Volume per atom and density of states near the Fermi level of crystals of space group Cm

Below are 14 crystals of space group Cm. For each, volume per atom and density of states near the Fermi level were computed with PBEsol in VASP.

| crystal | volume per atom (Å³) | DOS within 0.2 eV of the Fermi level (states/eV per atom) |
|---|---|---|
| Ba2Sn2Te3Se3 | 33.74 | 0.176 |
| Bi2Sb2P3Br3 | 28.95 | 0.285 |
| Ge3Sn2 | 27.32 | 0.052 |
| Ge9Pb | 24.73 | 0.073 |
| Ni3AgSn2Sb | 16.89 | 0.464 |
| Al5Cu3Ag2 | 15.03 | 0.228 |
| Al3NiAg3 | 14.87 | 0.237 |
| NbReSi2Ge2 | 14.35 | 0.241 |
| Ti2FeRuO6 | 14.02 | 0.364 |
| Al4AsN3 | 13.05 | 0.065 |
| Fe3CoPd3 | 12.82 | 0.890 |
| MnCoPt2B2 | 10.63 | 0.738 |
| Co4Cu | 10.53 | 0.997 |
| TaVCr3N5 | 8.58 | 0.692 |

Crystals with a higher density of states near the Fermi level tend to have a smaller volume per atom. Bi2Sb2P3Br3 and Al4AsN3 go against this. Bi2Sb2P3Br3 has the higher density of states near the Fermi level (0.285 states/eV per atom against 0.065 states/eV per atom) but the larger volume per atom (28.95 Å³ against 13.05 Å³). Here too the tendency fails. The density of states near the Fermi level of Ni3AgSn2Sb (0.464 states/eV per atom) is higher than that of NbReSi2Ge2 (0.241 states/eV per atom), but the volume per atom of Ni3AgSn2Sb (16.89 Å³) is larger than that of NbReSi2Ge2 (14.35 Å³). Ba2Sn2Te3Se3 has the largest volume per atom in the table, 33.74 Å³. TaVCr3N5 has the smallest volume per atom, 8.58 Å³. Split the table. The 3 crystals that contain tin average 25.98 Å³ in volume per atom, the remaining ones 15.23 Å³.